# Debye temperature, formation energy and longitudinal speed of sound for a set of crystals that contain nitrogen

This table holds 15 crystals that contain nitrogen. The Debye temperature, formation energy and longitudinal speed of sound shown for each were calculated with PET-OMAD-S in UPET 0.3.1.

\begin{tabular}{lrrr}
\hline
crystal & elastic Debye temperature (K) & formation energy (eV/atom) & longitudinal speed of sound (km/s) \\
\hline
HfSi4GeN8 (R3m) & 850.3 & -0.936 & 9.079 \\
TiMoN2 (P-3m1) & 781.9 & -1.165 & 8.651 \\
MgAl4SnN6 (Cm) & 703.3 & -1.126 & 8.511 \\
Sc3AlInN5 (Cm) & 739.0 & -1.423 & 8.449 \\
TiNb2CN2 (P3m1) & 665.8 & -1.216 & 7.972 \\
Zr2TiN3 (P2/m) & 662.8 & -1.918 & 7.893 \\
ZrNb2CN2 (P3m1) & 607.2 & -1.209 & 7.478 \\
LaSc2AlN4 (P2/m) & 560.4 & -1.345 & 7.132 \\
TiTaNbCN2 (P1) & 571.7 & -1.019 & 6.901 \\
TaRuN (P4/nmm) & 485.4 & -0.732 & 6.036 \\
Sn3N4 (P31c) & 370.2 & 0.202 & 5.720 \\
Zn3MoN4 (P2\_1) & 420.6 & -0.163 & 5.659 \\
LaHfN2 (R-3m) & 416.9 & -1.625 & 5.447 \\
Hf3Ge3N8 (P-6) & 316.4 & -0.812 & 5.189 \\
Ca4InAuN2 (Amm2) & 274.4 & -0.793 & 4.144 \\
\hline
\end{tabular}

No crystal in the table has a longitudinal speed of sound above that of HfSi4GeN8 (9.079 km/s) or below that of Ca4InAuN2 (4.144 km/s). A higher longitudinal speed of sound tends to come with a higher Debye temperature here, although the pattern is not strict. Among the exceptions I count MgAl4SnN6 and Sc3AlInN5. Here the crystal with the higher longitudinal speed of sound, MgAl4SnN6 (8.511 km/s against 8.449 km/s), has the lower Debye temperature (703.3 K against 739.0 K). If I take only the 3 crystals that contain aluminium, the mean longitudinal speed of sound is 8.031 km/s. Without them it is 6.681 km/s.